**The maximum gap near the Fermi level and substitution energy of arsenic-doped crystals**

Calculations with PBE in Quantum ESPRESSO yield the maximum gap near the Fermi level and substitution energy of the 8 arsenic-doped crystals in the table.

```
crystal,crystal structure,defect,max. gap near the Fermi level (eV),substitution energy (eV)
Al2SbP,Ima2,"As-doped, cell of 32 atoms",0.315,0.15
Cd4Se3S,P-43m,"As-doped, cell of 32 atoms",0.390,2.03
ZnCd3Te4,P-43m,"As-doped, cell of 32 atoms",0.654,1.32
Ga2InP3,Cm,"As-doped, −3.6% biaxial strain in the (11-20) plane, cell of 24 atoms",0.712,0.20
AlGaIn4P6,Pm,"As-doped, cell of 24 atoms",0.738,0.05
GeS,–,"As-doped, sheet, cell of 32 atoms",1.110,1.57
GaP,I-4m2,"As-doped, +2.4% biaxial strain in the (001) plane, cell of 32 atoms",1.147,0.15
TaNbO5,Pmn2_1,"As-doped, cell of 28 atoms",1.448,6.56
```

Of the crystals listed, As-doped TaNbO5 has the highest substitution energy, at 6.56 eV, and As-doped AlGaIn4P6 the lowest substitution energy, at 0.05 eV. No evident pattern links the substitution energy to the maximum gap near the Fermi level among these crystals. A mean substitution energy of 0.14 eV holds for the 4 crystals that contain phosphorus, and one of 2.87 eV for the others. The defects are neutral, and their energies refer to atoms exchanged with the pure elements.